# Data: band gap and electron affinity of films with (010) faces that contain oxygen

The table lists band gap and electron affinity for 12 films with (010) faces that contain oxygen, calculated with PBE in Quantum ESPRESSO 7.5.

| crystal | crystal structure | film | band gap (eV) | electron affinity (eV) |
|---|---|---|---|---|
| Pb2O3(010) | P2_1/c | 8.6 Å | 1.00 | 4.30 |
| TiO2(010) | Pbca | 13.9 Å | 2.28 | 5.46 |
| Si2SeC2O7(010) | – | 8 Å, Se at the surface | 2.32 | 3.65 |
| Ba2TaBiO6(010) | C2/m | 12.2 Å | 2.58 | 2.65 |
| PbSO3(010) | P2_1/m | 8.1 Å | 2.66 | 3.40 |
| TeO2(010) | P2_12_12_1 | 10.2 Å | 2.87 | 2.94 |
| CaTi2O5(010) | Pmmn | 11.8 Å | 2.89 | 3.79 |
| ZrTiO4(010) | P2_12_12 | 5.1 Å | 2.92 | 3.78 |
| ScHO2(010) | Pnma | 4.9 Å | 3.33 | 1.96 |
| LaTaO4(010) | Cmc2_1 | 15.0 Å | 3.36 | 2.78 |
| HfTiO4(010) | Pc | 5.0 Å | 3.39 | 4.30 |
| HfO2(010) | Pca2_1 | 5.0 Å | 3.52 | 3.66 |

TiO2(010) has the largest electron affinity in the table (5.46 eV), ScHO2(010) the smallest (1.96 eV). The data show no clear dependence of electron affinity on band gap.